**Band gaps of crystals that contain gallium**

The table below gives the band gaps of 12 crystals that contain gallium, calculated with r2SCAN+rVV10 in VASP. The geometries used here are not relaxed with the same method as the properties. They come from an earlier relaxation with r2SCAN. The column for mean atomic mass follows from each formula alone and is independent of the calculations.

```
crystal     structure  mean atomic mass (u)  band gap (eV)
AlGa3O6            R3                  33.2           4.16
LiGaO2       I4_1/amd                  27.2           4.12
Ga2AsP           P3m1                  61.3           1.41
Ga3In2P5          R3m                  59.4           1.18
GaInAg2O4       P-3m1                  58.0           0.79
AlGaSbP          P3m1                  62.4           0.65
AlGa2InSb4        R3m                  96.0           0.21
GaInSbP          Pmm2                  84.3           0.00
GaNiIrBi       Pmn2_1                 132.4           0.00
GaIn2BSb4          Pm                  99.7           0.00
Sc2ZnGa        P4/mmm                  56.3           0.00
Ga6Sb3As2P       P31m                  80.4           0.00
```

A mean band gap of 3.02 eV is found for the 3 crystals that contain oxygen, and one of 0.38 eV for those that do not. As a rule, though not without exceptions, the crystals with a higher mean atomic mass are those with a smaller band gap.

An exception is AlGaSbP compared with Sc2ZnGa: although the mean atomic mass of AlGaSbP is higher (62.4 u against 56.3 u), its band gap is larger (0.65 eV against 0.00 eV). The comparison of Ga2AsP with GaInAg2O4 gives a further counter-example. The mean atomic mass of Ga2AsP is higher (61.3 u versus 58.0 u), yet its band gap is larger, at 1.41 eV as opposed to 0.79 eV.